**Crystals of the CsCl type compared by lattice parameters a**

For 10 crystals of the CsCl type, the lattice parameters a below were computed with B3LYP using VASP. Unlike the other columns, the mean atomic mass is fixed by the formula.

```
crystal  mean atomic mass (u)  a (Å)
PbTe                    167.4   4.08
TlCl                    119.9   3.98
TaTe                    154.3   3.45
TiSe                     63.4   3.24
NbSi                     60.5   3.19
SiF                      23.5   3.07
WS                      108.0   3.03
AlRu                     64.0   3.01
AlFe                     41.4   2.87
SiO                      22.0   2.85
```

The lattice parameter a is largest for PbTe, at 4.08 Å, and smallest for SiO, at 2.85 Å. Broadly, lattice parameter a and mean atomic mass rise together, so a larger lattice parameter a usually means a higher mean atomic mass.

TiSe goes against this: its lattice parameter a is larger than that of WS (3.24 Å against 3.03 Å), yet its mean atomic mass is lower (63.4 u against 108.0 u). The lattice parameter a hardly separates SiF (3.07 Å) from WS (3.03 Å), but the mean atomic mass does: 23.5 u against 108.0 u.